The formation energy, maximum atomic spin moment and band gap on the k-point mesh in this table were calculated for 14 crystals that contain chromium with PBE+U. The calculations were run in VASP. Gaps under 0.1 eV are given as zero. The column for mean atomic mass needs no calculation, since it follows from the chemical formula.

\begin{tabular}{lrrrrr}
\hline
crystal & structure & formation energy (eV/atom) & max. spin moment of an atom (μB) & gap on the k-point mesh (eV) & mean atomic mass (u) \\
\hline
NaCr2IO6 & I4/mmm & -0.975 & 3.83 & 0.61 & 35 \\
Cr5AgO8 & Pmna & -1.899 & 3.10 & 0.30 & 35 \\
CrCuPtF6 & P-31c & -1.896 & 3.01 & 0.15 & 47 \\
Li3CrP2O8 & C2/m & -2.683 & 2.94 & 2.57 & 19 \\
SrCr2Sb2O8 & R-3 & -2.096 & 2.94 & 0.87 & 43 \\
NaCrP2O7 & P2\_1 & -2.661 & 2.92 & 2.89 & 23 \\
CrCoF5 & Cmcm & -2.694 & 2.92 & 2.74 & 29 \\
HfCrF7 & P2\_1 & -3.565 & 2.91 & 3.32 & 40 \\
Mg2CrPO6 & Cmcm & -2.698 & 2.91 & 1.18 & 23 \\
KCrNiF6 & Imma & -2.852 & 2.90 & 3.80 & 29 \\
Ba2Cr2O5 & Pbam & -2.593 & 2.89 & 1.01 & 51 \\
CrCo6O8 & P-1 & -1.399 & 2.88 & 0.00 & 36 \\
K6TiCr2F18 & P321 & -3.177 & 2.00 & 1.99 & 27 \\
Rb2K4Cr2O7 & P2\_1/c & -1.921 & 1.94 & 2.29 & 36 \\
\hline
\end{tabular}

Where the formation energy is higher, the band gap on the k-point mesh is mostly smaller. NaCrP2O7 goes against this trend. Its formation energy is higher than that of K6TiCr2F18, −2.661 eV/atom against −3.177 eV/atom. Yet its band gap on the k-point mesh is larger, 2.89 eV against 1.99 eV. The tendency is broken again by NaCr2IO6 and CrCuPtF6. With −0.975 eV/atom, the formation energy of NaCr2IO6 is higher than the −1.896 eV/atom of CrCuPtF6, whereas its band gap on the k-point mesh is larger, at 0.61 eV compared with 0.15 eV. NaCrP2O7 and Mg2CrPO6 have nearly the same formation energy, −2.661 eV/atom and −2.698 eV/atom, but clearly different band gaps on the k-point mesh, 2.89 eV and 1.18 eV. Averaged over the 5 crystals that contain fluorine, the formation energy is −2.837 eV/atom, compared with −2.103 eV/atom for the rest. NaCr2IO6 shows the highest formation energy in the table (−0.975 eV/atom), while the lowest belongs to HfCrF7 (−3.565 eV/atom).